The table below lists the minimum optical phonon frequency and maximum zone-centre phonon frequency without LO shift of 10 crystals of space group P2/m that contain selenium, calculated with PET-OMat-S in UPET 0.3.1.

| crystal | min. optical phonon at Γ (cm⁻¹) | max. phonon at Γ, no LO shift (cm⁻¹) |
|---|---|---|
| Sn3Pb5Se8 | -49.02 | 135 |
| Pb6Te2SeS3 | -53.19 | 177 |
| Pb6TeSe2S3 | -58.86 | 183 |
| GeSnSb4Se8 | -37.86 | 192 |
| Pb3SeS2 | -26.97 | 204 |
| CoNiSe4 | 98.60 | 227 |
| CaLuScTe2Se2 | 60.66 | 233 |
| ScGaSeS2 | 64.17 | 355 |
| ScAlSeS2 | 72.69 | 428 |
| NiAgSe2S2 | 42.36 | 437 |

At the top of the range for minimum optical phonon frequency was CoNiSe4 with 98.60 cm⁻¹. At the bottom was Pb6TeSe2S3 with -58.86 cm⁻¹. On the whole, the minimum optical phonon frequency tended to be higher where the maximum zone-centre phonon frequency without LO shift was higher. The trend did not hold for NiAgSe2S2 and CoNiSe4: NiAgSe2S2 had the higher maximum zone-centre phonon frequency without LO shift (437 cm⁻¹, against 227 cm⁻¹ for CoNiSe4), but its minimum optical phonon frequency, 42.36 cm⁻¹, was lower than that of CoNiSe4, 98.60 cm⁻¹. Frequencies listed as negative in the table were imaginary frequencies. Wherever one appeared, the structure was not stable in the form that was calculated. Calculations of this kind do not show whether all of these crystals can be made, and some of them exist only on paper.